Values of density, lattice parameter c and volume per atom for crystals of the WC type that contain nitrogen

Below are 11 crystals of the WC type that contain nitrogen with their density, lattice parameter c and volume per atom. The values come from calculations with r2SCAN, run in VASP. The mean atomic mass comes from the chemical formula, not from the calculations.

<table>
<tr><th>crystal</th><th>mean atomic mass (u)</th><th>density (g/cm³)</th><th>c (Å)</th><th>volume per atom (Å³)</th></tr>
<tr><td>WN</td><td>98.9</td><td>16.2</td><td>2.884</td><td>10.16</td></tr>
<tr><td>TaN</td><td>97.5</td><td>15.0</td><td>2.889</td><td>10.82</td></tr>
<tr><td>HfN</td><td>96.2</td><td>13.5</td><td>2.884</td><td>11.82</td></tr>
<tr><td>InN</td><td>64.4</td><td>8.1</td><td>2.921</td><td>13.13</td></tr>
<tr><td>MoN</td><td>55.0</td><td>9.0</td><td>2.844</td><td>10.10</td></tr>
<tr><td>GaN</td><td>41.9</td><td>7.0</td><td>2.655</td><td>9.94</td></tr>
<tr><td>CrN</td><td>33.0</td><td>6.9</td><td>2.588</td><td>7.99</td></tr>
<tr><td>VN</td><td>32.5</td><td>6.3</td><td>2.641</td><td>8.55</td></tr>
<tr><td>TiN</td><td>30.9</td><td>5.2</td><td>2.713</td><td>9.82</td></tr>
<tr><td>ScN</td><td>29.5</td><td>4.2</td><td>2.823</td><td>11.75</td></tr>
<tr><td>AlN</td><td>20.5</td><td>3.9</td><td>2.558</td><td>8.76</td></tr>
</table>

A higher mean atomic mass goes with a higher density in most cases here. An exception is InN. It has a higher mean atomic mass than MoN (64.4 u and 55.0 u), yet a lower density (8.1 g/cm³ and 9.0 g/cm³). InN is less dense than MoN, although its atoms are heavier. The reason is the room they take. The volume per atom is 13.13 Å³ for InN, against 10.10 Å³ for MoN. Density is mean atomic mass over volume per atom. The density ranges from 3.9 g/cm³ for AlN to 16.2 g/cm³ for WN. The density climbs steadily in the series AlN 3.9 g/cm³, GaN 7.0 g/cm³, InN 8.1 g/cm³, in which one element moves down its group.